Point defects in crystals that contain cadmium: maximum shift of a host atom and maximum gap near the Fermi level

We consider 8 point defects in crystals that contain cadmium. Their maximum shift of a host atom and maximum gap near the Fermi level were calculated with VASP at the PBE level and are listed below.

| crystal | crystal structure | defect | max. shift of a host atom (Å) | max. gap near the Fermi level (eV) |
|---|---|---|---|---|
| CdAl2O4 | spinel | Cd vacancy, cell of 27 atoms | 0.07 | 2.55 |
| CdPbSeS | R3m | Se-on-S antisite, cell of 28 atoms | 0.08 | 0.64 |
| ZnCdSn2O6 | R3 | Zn-on-Cd antisite, cell of 40 atoms | 0.15 | 1.07 |
| Zn3CdS4 | P-43m | Zn-on-Cd antisite, cell of 32 atoms | 0.15 | 1.69 |
| ZnCdTe2 | P3m1 | Zn vacancy, cell of 35 atoms | 0.31 | 0.78 |
| Zn2CdS3 | P3m1 | S vacancy (next to 3 Cd and 1 Zn), cell of 23 atoms | 0.48 | 1.56 |
| CdS | zinc blende | S vacancy, cell of 31 atoms | 0.53 | 1.59 |
| Cd2TeSe | P-4m2 | Se vacancy, cell of 31 atoms | 0.77 | 0.99 |

The maximum shift of a host atom does not follow the maximum gap near the Fermi level in any evident way here. The maximum gap near the Fermi level is largest for the Cd vacancy in CdAl2O4, at 2.55 eV, and smallest for the Se-on-S antisite in CdPbSeS, at 0.64 eV.